**Distance to the site's neighbours and change in volume per atom of point defects in crystals that contain rhodium, computed values**

For 10 point defects in crystals that contain rhodium, the distance to the site's neighbours and change in volume per atom given here were obtained from PBEsol calculations carried out with Quantum ESPRESSO.

| crystal | crystal structure | defect | mean distance to neighbours (Å) | change in volume (%) |
|---|---|---|---|---|
| LaIn5Rh | P4/mmm | Cd-doped, cell of 28 atoms | 3.27 | -0.4 |
| YRh2 | cubic Laves | 25% La | 3.15 | 1.6 |
| YRh | CsCl type | 6.25% Ir | 2.92 | 0.0 |
| Pt3Rh | P4/mmm | Pd-doped, +2.4% biaxial strain in the (001) plane, cell of 32 atoms | 2.76 | -0.1 |
| Al3Rh | Cu3Au type | Si-doped, cell of 32 atoms | 2.72 | 0.0 |
| Rh | fcc | 3.7% Fe | 2.65 | -0.5 |
| CoRh | WC type | 12.5% Ni, +2% biaxial strain in the (0001) plane | 2.62 | 0.0 |
| Al2Rh | antifluorite | Si-doped, cell of 24 atoms | 2.42 | -0.8 |
| AlRhO3 | P6_3/mmc | 16.7% N | 2.01 | 0.6 |
| RhIrO4 | Pmn2_1 | 12.5% N | 1.90 | 0.3 |

The distance to the site's neighbours ranges from 1.90 Å for RhIrO4 with 12.5% N up to 3.27 Å for Cd-doped LaIn5Rh. No evident connection between the change in volume per atom and the distance to the site's neighbours emerges from these data.